### Crystals that contain dysprosium compared by mean nearest-neighbour distance, net spin moment per atom and Fermi velocity

For 10 crystals that contain dysprosium, the table gives mean nearest-neighbour distance, net spin moment per atom and Fermi velocity as calculated with PBEsol in VASP. The mean atomic mass is not a result of the calculations but follows directly from the formula.

```
crystal                mean atomic mass (u)  mean nearest-neighbour distance (Å)  net moment per atom (μB)  mean Fermi velocity (×10⁵ m/s)
DyPtBi (half-Heusler)                   189                               2.8858                     1.616                            0.51
DyZrHf2 (Pmm2)                          153                               3.1374                     1.197                            1.04
Dy2NiIr (Heusler)                       144                               2.8901                     2.407                            0.80
DyAs (rock salt)                        119                               2.8645                     2.457                            0.25
DyScTe2 (R-3m)                          116                               2.9564                     1.082                            1.62
DyP (rock salt)                          97                               2.7891                     2.457                            0.36
DyAl (CsCl type)                         95                               3.0818                     2.355                            0.64
DyMg (CsCl type)                         93                               3.2657                     2.420                            0.44
LiDySe2 (R-3m)                           82                               2.8016                     1.249                            0.55
DyYN2 (P4/mmm)                           70                               2.4182                     1.260                            0.72
```

On the whole, the crystals with a larger net spin moment per atom are those with a lower Fermi velocity, with some exceptions. Dy2NiIr runs against this: its net spin moment per atom is larger than that of LiDySe2 (2.407 μB against 1.249 μB), yet its Fermi velocity, 0.80 ×10⁵ m/s, is higher than the 0.55 ×10⁵ m/s of LiDySe2.